Table of longitudinal speed of sound and elastic constant C13 for crystals that contain lanthanum

This table summarises the longitudinal speed of sound and elastic constant C13 of 14 crystals that contain lanthanum. Each value comes from a PBE calculation run in VASP 6.6.1.

```
crystal             longitudinal speed of sound (km/s)  C13 (GPa)
LaGa2BiO6 (R3)                                     5.2      61.97
NaLaSbI (P4/mmm)                                   3.5      10.66
LaSb2As3 (P-6m2)                                   4.0      45.17
LaTaSi2O8 (I-4m2)                                  6.8     119.97
LiLaTi2O6 (P4/mmm)                                 7.8     122.17
NaLaO2 (I4_1/amd)                                  5.2      62.00
LaY2ScO6 (R3)                                      6.3      86.59
LaYO3 (P3m1)                                       5.2      78.98
LaOF (R-3m)                                        5.4      74.32
LaSnPb2 (P4/mmm)                                   2.9      39.56
LaYAl2O6 (P4/mmm)                                  7.9     120.89
LaScB2O6 (R-3)                                     6.9      95.08
LaAl3Ni (I4mm)                                     5.6      65.32
Li3LaAsP (P3m1)                                    5.3      22.78
```

The longitudinal speed of sound and the elastic constant C13 broadly move together: crystals with a higher longitudinal speed of sound mostly show a higher elastic constant C13. Compare LaAl3Ni with LaYO3: the former has the higher longitudinal speed of sound, at 5.6 km/s against 5.2 km/s, but its elastic constant C13 of 65.32 GPa is lower than the 78.98 GPa of LaYO3. A second departure from the trend is found for Li3LaAsP and LaGa2BiO6. Although the longitudinal speed of sound of Li3LaAsP is higher (5.3 km/s compared with 5.2 km/s), its elastic constant C13 is lower, at 22.78 GPa against 61.97 GPa for LaGa2BiO6. The 9 crystals that contain oxygen have a mean elastic constant C13 of 91.33 GPa, compared with 36.70 GPa for the rest. In terms of elastic constant C13, the extremes are LiLaTi2O6 (122.17 GPa) and NaLaSbI (10.66 GPa). A near-identical longitudinal speed of sound, 5.2 km/s for LaYO3 and 5.3 km/s for Li3LaAsP, does not bring a similar elastic constant C13. The values are 78.98 GPa and 22.78 GPa.